The table below lists the densities of states near the Fermi level of 7 crystals of space group C2/m, as calculated with RPBE in VASP 6.6.1. All structures were relaxed beforehand with PBE, and these geometries were kept for the present calculations. The mean atomic mass listed for each crystal is fixed by its formula rather than computed.

| crystal | mean atomic mass (u) | DOS within 0.2 eV of the Fermi level (states/eV per atom) |
|---|---|---|
| PbBi | 208.09 | 0.6 |
| Rh5Ir | 117.80 | 1.3 |
| InCuTe2 | 108.39 | 0.7 |
| MnFeNi4Pt2 | 91.96 | 0.7 |
| Hf3Ti2N5 | 70.12 | 0.4 |
| Sr2ZrRuO6 | 46.35 | 0.3 |
| CrWB8 | 32.23 | 0.1 |

A broad positive relation between density of states near the Fermi level and mean atomic mass is observed: a higher density of states near the Fermi level mostly goes with a higher mean atomic mass. A counterexample is InCuTe2, whose density of states near the Fermi level (0.7 states/eV per atom) is higher than that of PbBi (0.6 states/eV per atom) but whose mean atomic mass (108.39 u) is lower than the value for PbBi (208.09 u).